Here 19 point defects in crystals that contain selenium appear with their defect formation energy and outward shift of the neighbours, each computed with rev-vdW-DF2 using VASP 6.6.1.

```
crystal      crystal structure                                                                   defect  defect formation energy (eV)  mean outward shift of neighbours (Å)
W2TeSe3                   P3m1               Te-on-W antisite (next to 3 Se and 3 Te), cell of 24 atoms                           3.8                                 0.241
WTeSe                    P-3m1                                       Se-on-W antisite, cell of 24 atoms                           3.4                                 0.161
SnBiSbSe4                  R3m                                      Se-on-Sn antisite, cell of 28 atoms                           1.6                                 0.152
NbMoTe2Se2               P-6m2                                             Nb vacancy, cell of 23 atoms                           4.3                                 0.055
Mo4SeS7                   P3m1                               Mo vacancy (site 4 of 4), cell of 35 atoms                           6.7                                 0.054
W2Te2SeS                  P3m1                       W vacancy (next to 3 S and 3 Se), cell of 23 atoms                           4.7                                 0.038
ZrPtSe2S2                 P3m1                        Se-on-S antisite (next to 3 Zr), cell of 24 atoms                           0.5                                 0.028
WMo2Se2S4                 P3m1                               Mo vacancy (next to 6 S), cell of 35 atoms                           6.6                                 0.009
Mo2SeS3                  P-6m2                                S vacancy (site 1 of 3), cell of 35 atoms                           3.3                                -0.001
WMoSe4                   P-3m1                                             Mo vacancy, cell of 35 atoms                           5.2                                -0.015
W2Mo2Te5Se3               P3m1                               Te vacancy (site 1 of 5), cell of 35 atoms                           2.6                                -0.016
WMoTe2Se2                P-6m2  Mo vacancy, −0.75% biaxial strain in the (0001) plane, cell of 23 atoms                           5.0                                -0.035
MgIn2Se4                  R-3m                                      Mg-on-In antisite, cell of 28 atoms                          -0.6                                -0.045
PdSeS                   P2_1/c                                       S-on-Se antisite, cell of 24 atoms                          -0.2                                -0.046
MoTeSe                  P6_3mc                                             Te vacancy, cell of 23 atoms                           2.5                                -0.072
Nb2W2Te3Se5               P3m1                               Se vacancy (site 3 of 5), cell of 35 atoms                           3.5                                -0.117
WMoTe3Se                  P3m1                                      Mo-on-Se antisite, cell of 24 atoms                           4.8                                -0.126
TaMoTeSe3                 P3m1                        Mo-on-Se antisite (site 2 of 3), cell of 24 atoms                           3.5                                -0.204
TaMo3Se4S4                P3m1                        Mo-on-Se antisite (site 2 of 4), cell of 36 atoms                           4.3                                -0.229
```

The table reveals no clear link between the outward shift of the neighbours and the defect formation energy. The 11 crystals that contain molybdenum have a mean defect formation energy of 4.4 eV, the others one of 2.1 eV. All defects here are neutral. Their energies assume that atoms are exchanged with the pure elements.